This table covers 12 films with (11-20) faces that contain arsenic. Its columns hold the electron affinity, mean nearest-neighbour distance, surface energy and minimum direct gap, which we obtain from PBEsol calculations in VASP 6.6.1.

```json
[
  {"crystal": "Al2SbAs(11-20)", "crystal structure": "P3m1", "film": "4.2 Å", "electron affinity (eV)": 3.83, "mean nearest-neighbour distance (Å)": 2.46, "surface energy (J/m²)": 0.5, "minimum direct gap (eV)": 1.731},
  {"crystal": "Al3Ga2Sb4As(11-20)", "crystal structure": "R3m", "film": "4.3 Å", "electron affinity (eV)": 3.80, "mean nearest-neighbour distance (Å)": 2.55, "surface energy (J/m²)": 0.5, "minimum direct gap (eV)": 1.399},
  {"crystal": "Al3In2As5(11-20)", "crystal structure": "R3m", "film": "8.3 Å", "electron affinity (eV)": 4.13, "mean nearest-neighbour distance (Å)": 2.48, "surface energy (J/m²)": 0.6, "minimum direct gap (eV)": 1.388},
  {"crystal": "AlBAsN(11-20)", "crystal structure": "R3m", "film": "6.5 Å", "electron affinity (eV)": 3.87, "mean nearest-neighbour distance (Å)": 1.72, "surface energy (J/m²)": 1.2, "minimum direct gap (eV)": 1.259},
  {"crystal": "GaIn4As2P3(11-20)", "crystal structure": "R3m", "film": "8.3 Å", "electron affinity (eV)": 3.96, "mean nearest-neighbour distance (Å)": 2.50, "surface energy (J/m²)": 0.6, "minimum direct gap (eV)": 1.155},
  {"crystal": "In5As2P3(11-20)", "crystal structure": "R3m", "film": "8.4 Å", "electron affinity (eV)": 4.00, "mean nearest-neighbour distance (Å)": 2.55, "surface energy (J/m²)": 0.6, "minimum direct gap (eV)": 1.095},
  {"crystal": "AlBAs2(11-20)", "crystal structure": "R3m", "film": "9.2 Å", "electron affinity (eV)": 4.59, "mean nearest-neighbour distance (Å)": 2.15, "surface energy (J/m²)": 0.6, "minimum direct gap (eV)": 0.803},
  {"crystal": "CaZn2SbAs(11-20)", "crystal structure": "P3m1", "film": "8.5 Å", "electron affinity (eV)": 3.37, "mean nearest-neighbour distance (Å)": 2.61, "surface energy (J/m²)": 0.6, "minimum direct gap (eV)": 0.739},
  {"crystal": "In3As2N(11-20)", "crystal structure": "P3m1", "film": "8.1 Å", "electron affinity (eV)": 4.49, "mean nearest-neighbour distance (Å)": 2.37, "surface energy (J/m²)": 0.3, "minimum direct gap (eV)": 0.573},
  {"crystal": "B3SbAs2(11-20)", "crystal structure": "P3m1", "film": "7.0 Å", "electron affinity (eV)": 4.77, "mean nearest-neighbour distance (Å)": 2.06, "surface energy (J/m²)": 1.4, "minimum direct gap (eV)": 0.556},
  {"crystal": "Ga5As2P3(11-20)", "crystal structure": "R3m", "film": "5.9 Å", "electron affinity (eV)": 4.99, "mean nearest-neighbour distance (Å)": 2.37, "surface energy (J/m²)": 0.8, "minimum direct gap (eV)": 0.467},
  {"crystal": "AlGa3As2P2(11-20)", "crystal structure": "R3m", "film": "5.9 Å", "electron affinity (eV)": 5.06, "mean nearest-neighbour distance (Å)": 2.38, "surface energy (J/m²)": 0.8, "minimum direct gap (eV)": 0.431}
]
```

We find the largest minimum direct gap for Al2SbAs(11-20), at 1.731 eV, and the smallest minimum direct gap for AlGa3As2P2(11-20), at 0.431 eV. Where the electron affinity is larger, the minimum direct gap tends to be smaller. Compare Al3In2As5(11-20) and CaZn2SbAs(11-20). The electron affinity of Al3In2As5(11-20) is larger, 4.13 eV against 3.37 eV, but its minimum direct gap is larger: 1.388 eV against 0.739 eV.